## Calculated minimum direct gap and ionisation energy of films with (101) faces

Here we compare 8 films with (101) faces. For each one the table gives the minimum direct gap and ionisation energy. The values come from r2SCAN calculations in the unnamed code.

```
crystal         crystal structure    film  minimum direct gap (eV)  ionisation energy (eV)
SrB2C2(101)                I4/mcm   8.9 Å                      0.6                   3.573
SrAlGaSe4(101)             P4/nbm  12.0 Å                      2.3                   5.998
YVO4(101)                  I4_1/a   9.1 Å                      3.5                   6.330
BiVO4(101)                 I4_1/a   9.3 Å                      3.0                   6.435
HfO2(101)                P4_2/nmc   8.8 Å                      5.0                   7.064
SiO2(101)                  rutile   9.0 Å                      5.0                   7.251
BeO(101)                 P4_2/mnm   7.0 Å                      6.2                   7.485
GeO2(101)                P4_12_12   4.1 Å                      4.4                   8.725
```

As a rule, a higher ionisation energy comes with a larger minimum direct gap. The rule is a tendency, not a law. HfO2(101) has an ionisation energy of 7.064 eV and a minimum direct gap of 5.0 eV. GeO2(101) has a higher ionisation energy, 8.725 eV. Its minimum direct gap, 4.4 eV, is nonetheless smaller. This pair goes against the trend. GeO2(101) has the highest ionisation energy in the table, at 8.725 eV. SrB2C2(101) has the lowest, at 3.573 eV.